**Sommerfeld coefficient and quasiparticle mass enhancement across crystals that contain cobalt**

The table lists the Sommerfeld coefficient and quasiparticle mass enhancement of 13 crystals that contain cobalt, calculated with PBEsol+DMFT in w2dynamics 1.1.5 on the bands of Quantum ESPRESSO 7.5. All calculations start from geometries previously relaxed with PBEsol. The DMFT results are for the paramagnetic state at 600 K.

```
crystal      structure  Sommerfeld coefficient γ (mJ/(K²·mol of atoms))  mass enhancement
CoNi2        CdI2 type                                            17.13             2.292
GaCoCuRu          P4mm                                             5.68             1.696
VGaCo2           Pm-3m                                             6.33             1.688
CoPtMo2         I4/mmm                                             2.65             1.282
Co3P4             Immm                                             1.88             1.285
Al3Co4Ge          Pmmm                                             3.88             1.543
Cr5Co             Cmmm                                             9.14             2.024
CoCu5             C2/m                                             4.35             2.658
CoPdPtRu          Pmmm                                             8.99             1.886
Co2AuSn         P4/mmm                                             8.92             2.020
LaCo2Ge2        I4/mmm                                             2.42             1.393
Zn2CdCo6Si3       Cmmm                                             1.88             1.423
Co8Pt           I4/mmm                                            12.60             2.172
```

A larger quasiparticle mass enhancement is, for the most part, accompanied by a larger Sommerfeld coefficient. The tendency does not hold for CoCu5 compared with CoPdPtRu. Although the quasiparticle mass enhancement of CoCu5 is larger, 2.658 as opposed to 1.886, its Sommerfeld coefficient of 4.35 mJ/(K²·mol of atoms) is smaller than the 8.99 mJ/(K²·mol of atoms) of CoPdPtRu.